Gap between filled and empty levels, maximum shift of a host atom and outward shift of the neighbours of point defects in crystals that contain oxygen

Calculated values of gap between filled and empty levels, maximum shift of a host atom and outward shift of the neighbours for 9 point defects in crystals that contain oxygen follow. Method: PBE. Program: VASP 6.6.1.

| crystal | crystal structure | defect | gap between filled and empty levels (eV) | max. shift of a host atom (Å) | mean outward shift of neighbours (Å) |
|---|---|---|---|---|---|
| La2O3 | P-3m1 | La vacancy, +1% biaxial strain in the (0001) plane, cell of 29 atoms | 0.00 | 0.96 | 0.37 |
| YTaO4 | C2/c | Ta vacancy, cell of 23 atoms | 0.11 | 0.38 | 0.20 |
| AlGa3O6 | R3 | Ga vacancy (site 1 of 3), cell of 39 atoms | 0.05 | 0.35 | 0.17 |
| PbSb2O6 | P-31m | Pb-on-Sb antisite, cell of 27 atoms | 0.00 | 0.17 | 0.16 |
| LiTaO3 | R-3 | Li vacancy, cell of 39 atoms | 0.00 | 0.20 | 0.09 |
| HfTi3O8 | P-4m2 | Hf-on-Ti antisite (site 2 of 2), cell of 48 atoms | 2.18 | 0.10 | 0.08 |
| MgZn4Cd3O8 | P3m1 | O vacancy (site 5 of 8), cell of 47 atoms | 0.39 | 0.50 | -0.12 |
| Li3PO4 | Pmn2_1 | O vacancy (site 1 of 3), cell of 31 atoms | 4.57 | 0.17 | -0.15 |
| AlGaIn2O6 | R3 | Al-on-In antisite (site 2 of 2), cell of 40 atoms | 2.01 | 0.23 | -0.17 |

As a rule, the gap between filled and empty levels is smaller where the outward shift of the neighbours is larger. The tendency fails for the Ta vacancy in YTaO4 compared with the Li vacancy in LiTaO3: outward shift of the neighbours 0.20 Å against 0.09 Å, yet gap between filled and empty levels 0.11 eV against 0.00 eV, so its gap between filled and empty levels is larger despite its larger outward shift of the neighbours.